# Values of minimum direct gap and electron affinity in a set of films that contain chlorine

We calculated the minimum direct gap and electron affinity of 11 films that contain chlorine with PBE+D3(BJ), using GPAW, and list them in the following table. Crystal structures were taken from earlier PBEsol relaxations.

| crystal | crystal structure | film | minimum direct gap (eV) | electron affinity (eV) |
|---|---|---|---|---|
| Sb2PClO(100) | P4/nmm | 3.9 Å | 0.81 | 3.9 |
| Cu2BrCl(010) | Pmc2_1 | 19.8 Å | 0.87 | 4.1 |
| Cd2AsCl(11-20) | R3m | 8.8 Å | 0.88 | 4.3 |
| Mg3H2I2Cl2(100) | – | 7 Å, I at the surface | 2.48 | 3.2 |
| Li2HCl(10-10) | R-3m | 3.8 Å | 3.92 | 1.7 |
| K2BrCl(11-20) | R-3m | 9.0 Å | 4.10 | 1.6 |
| Mg3H2Br2Cl2(100) | – | 7 Å, Br at the surface | 4.26 | 3.2 |
| RbKCl2(11-20) | R-3m | 11.3 Å | 4.32 | 1.4 |
| CsCl(110) | CsCl type | 11.5 Å | 4.46 | 1.0 |
| Ca2BrCl3(11-20) | P-6m2 | 4.7 Å | 4.72 | 1.8 |
| Mg3H2Cl2F2(100) | – | 7 Å, F at the surface | 4.74 | 2.0 |

The minimum direct gap is usually smaller where the electron affinity is larger. The trend does not hold for Mg3H2Cl2F2(100) and K2BrCl(11-20), among others: Mg3H2Cl2F2(100) has the larger electron affinity of the two (2.0 eV against 1.6 eV) but a larger minimum direct gap (4.74 eV against 4.10 eV).

The same kind of exception is seen for Cd2AsCl(11-20) relative to Sb2PClO(100). The electron affinity of Cd2AsCl(11-20) is larger at 4.3 eV versus 3.9 eV, yet its minimum direct gap of 0.88 eV is larger than the 0.81 eV found for Sb2PClO(100). The electron affinity is largest for Cd2AsCl(11-20), at 4.3 eV, and smallest for CsCl(110), at 1.0 eV.